**Band gap and elastic constant C33 in a set of crystals that contain indium**

The following table contains calculated values: the band gap and elastic constant C33 of 14 crystals that contain indium, obtained with PBE in GPAW. Of the quantities listed, only the mean atomic mass is obtained from the formula rather than from the calculations.

| crystal | structure | band gap (eV) | mean atomic mass (u) | C33 (GPa) |
|---|---|---|---|---|
| AlInS3 | P6_3/mmc | 1.0 | 48 | 148 |
| GaInSbAs | P3m1 | 0.0 | 95 | 102 |
| InCd | WC type | 0.0 | 114 | 48 |
| ScInN2 | R-3m | 1.9 | 47 | 338 |
| YInN2 | P4/mmm | 0.0 | 58 | 270 |
| AlIn2SbP2 | I-4m2 | 0.3 | 73 | 79 |
| Sc2InN3 | I4/mmm | 0.6 | 41 | 305 |
| LiInS2 | I-42d | 2.2 | 46 | 56 |
| GaInS2 | P4/mmm | 0.0 | 62 | 108 |
| AlInS3 | R3c | 1.4 | 48 | 131 |
| AlGaIn2Sb4 | P-4m2 | 0.0 | 102 | 63 |
| AlIn2As2P | I-4m2 | 0.5 | 73 | 87 |
| In2SbP | P3m1 | 0.0 | 96 | 93 |
| CsInI2 | P-3m1 | 2.3 | 125 | 18 |

ScInN2 shows the highest elastic constant C33 in the table (338 GPa), while the lowest belongs to CsInI2 (18 GPa). As the elastic constant C33 increases, the mean atomic mass mostly decreases. GaInSbAs and LiInS2 form an exception: with elastic constant C33 values of 102 GPa and 56 GPa, the mean atomic mass of GaInSbAs (95 u) is higher than that of LiInS2 (46 u). A mean elastic constant C33 of 304 GPa is found for the 3 crystals that contain nitrogen, compared with 85 GPa for the rest.